# Maximum zone-centre phonon frequency without LO shift, mean nearest-neighbour distance and minimum optical phonon frequency of crystals of space group P4/mmm that contain oxygen

This entry covers 20 crystals of space group P4/mmm that contain oxygen. Their maximum zone-centre phonon frequency without LO shift, mean nearest-neighbour distance and minimum optical phonon frequency were calculated with SevenNet-0, using SevenNet.

| crystal | max. phonon at Γ, no LO shift (cm⁻¹) | mean nearest-neighbour distance (Å) | min. optical phonon at Γ (cm⁻¹) |
|---|---|---|---|
| La2NiSiO6 | 828.1 | 2.00 | -195.4 |
| Li2TiWO6 | 842.1 | 2.00 | -173.7 |
| ScAlGa2O6 | 757.9 | 2.02 | -286.6 |
| LaYAl2O6 | 784.4 | 2.03 | -85.9 |
| AlRuBi2O6 | 664.0 | 2.08 | -249.2 |
| La2ScAlO6 | 726.4 | 2.09 | -104.2 |
| Ca2FeSbO6 | 748.9 | 2.09 | -65.4 |
| Sr3HfTi2O9 | 760.1 | 2.14 | -195.5 |
| Ce2InRuO6 | 759.1 | 2.17 | -264.4 |
| LaLuSc2O6 | 780.8 | 2.17 | -211.2 |
| HfWO4 | 566.4 | 2.19 | -54.8 |
| NaLaSn2O6 | 749.2 | 2.20 | -92.4 |
| NaLaHf2O6 | 763.6 | 2.21 | -65.0 |
| ZrTaPb2O6 | 603.1 | 2.22 | -109.5 |
| BaHf2SnO6 | 738.9 | 2.25 | -154.3 |
| Ba2InAgO4 | 572.7 | 2.27 | 50.2 |
| Ba3ZrHf2O9 | 716.7 | 2.28 | 63.8 |
| Ba3Zr2HfO9 | 718.1 | 2.29 | 62.2 |
| SnPbBi2O6 | 505.1 | 2.35 | -200.1 |
| NaCaO2 | 312.2 | 2.39 | 150.8 |

In this table, the mean nearest-neighbour distance tends to be smaller where the maximum zone-centre phonon frequency without LO shift is higher. NaLaHf2O6 has a higher maximum zone-centre phonon frequency without LO shift than AlRuBi2O6, at 763.6 cm⁻¹ against 664.0 cm⁻¹. Yet its mean nearest-neighbour distance is larger, at 2.21 Å against 2.08 Å. Phonon frequencies with a minus sign are imaginary frequencies. The presence of an imaginary frequency indicates that the structure is not stable in its current form.